# Ionisation energy, electron affinity and band gap of films that contain strontium

The table below lists the ionisation energy, electron affinity and band gap of 15 films that contain strontium, all calculated with PBE0@PBE in GPAW. Before these calculations, the crystal structures had been relaxed with PBEsol.

| crystal | crystal structure | film | ionisation energy (eV) | electron affinity (eV) | band gap (eV) |
|---|---|---|---|---|---|
| SrCaF4(101) | P4/mmm | 12.9 Å | 9.957 | 0.7 | 9.2 |
| SrF2(001) | Pnma | 7.4 Å | 9.718 | 0.7 | 9.0 |
| BaSrZr2O6(100) | I-42m | 8.7 Å | 7.332 | 1.3 | 6.0 |
| SrSnS3(010) | Pnma | 5.8 Å | 7.223 | 3.9 | 3.3 |
| SrMgO2(001) | Pnma | 16.3 Å | 7.161 | 2.0 | 5.2 |
| Sr2ZnWO6(010) | P2_1/c | 5.6 Å | 6.893 | 1.5 | 5.4 |
| BaSrH2Cl2(100) | – | 9 Å, Sr at the surface | 6.735 | 0.8 | 5.9 |
| Sr2MgB2O6(100) | C2/m | 11.8 Å | 6.198 | 0.6 | 5.6 |
| SrCaO4(100) | I422 | 12.1 Å | 5.441 | 0.7 | 4.7 |
| BaSrTe2(110) | – | 10 Å, Sr at the surface | 5.223 | 2.1 | 3.1 |
| Sr2SO(11-20) | R-3m | 5.9 Å | 5.059 | 1.7 | 3.3 |
| BaSrO2(110) | P4/mmm | 8.0 Å | 4.575 | 0.7 | 3.8 |
| Sr2MgH6(10-10) | P-3m1 | 9.4 Å | 3.822 | 0.7 | 3.1 |
| SrLi4P2(10-10) | R-3m | 6.1 Å | 3.811 | 2.5 | 1.3 |
| NaSrAs(10-10) | P-62m | 20.2 Å | 3.579 | 1.8 | 1.7 |

When we compare the ionisation energy with the band gap, we see that a higher ionisation energy usually comes with a larger band gap. One case that goes against this is SrSnS3(010) compared with Sr2MgB2O6(100). With an ionisation energy of 7.223 eV against 6.198 eV, SrSnS3(010) has the higher ionisation energy, but its band gap of 3.3 eV is smaller than the 5.6 eV of Sr2MgB2O6(100). The same thing happens with SrMgO2(001) and BaSrH2Cl2(100). Even though SrMgO2(001) has the higher ionisation energy, at 7.161 eV versus 6.735 eV, its band gap is smaller: 5.2 eV for SrMgO2(001) and 5.9 eV for BaSrH2Cl2(100).